**Films that contain ruthenium and their calculated work function and density of states near the Fermi level**

The following values are calculated, not measured: work function and density of states near the Fermi level for 6 films that contain ruthenium, obtained with r2SCAN in GPAW 26.7.0. Before these calculations, the structures were relaxed with a different method, PBEsol.

| crystal | crystal structure | film | work function (eV) | DOS within 0.2 eV of the Fermi level (states/eV per atom) |
|---|---|---|---|---|
| IrRu(0001) | – | 9 Å, Ir at the surface | 5.44 | 0.85 |
| IrRu2Ge3(111) | – | 14 Å, Ir at the surface | 5.60 | 0.83 |
| AlRu(110) | CsCl type | 8.4 Å | 4.72 | 0.80 |
| Ru2W4Mo3(001) | – | 14 Å, Ru at the surface | 4.32 | 0.67 |
| ZrRuAs(10-10) | P-62m | 17.0 Å | 3.69 | 0.61 |
| Zr5Pt2Ru3(110) | – | 11 Å, Pt at the surface | 3.90 | 0.38 |

- The work function ranges from 3.69 eV for ZrRuAs(10-10) to 5.60 eV for IrRu2Ge3(111).
- Crystals with a larger work function tend to have a higher density of states near the Fermi level as well, although the trend is not strict.
- This does not hold for IrRu2Ge3(111) and IrRu(0001). Although the work function of IrRu2Ge3(111) is larger (5.60 eV compared with 5.44 eV), its density of states near the Fermi level is lower (0.83 states/eV per atom compared with 0.85 states/eV per atom).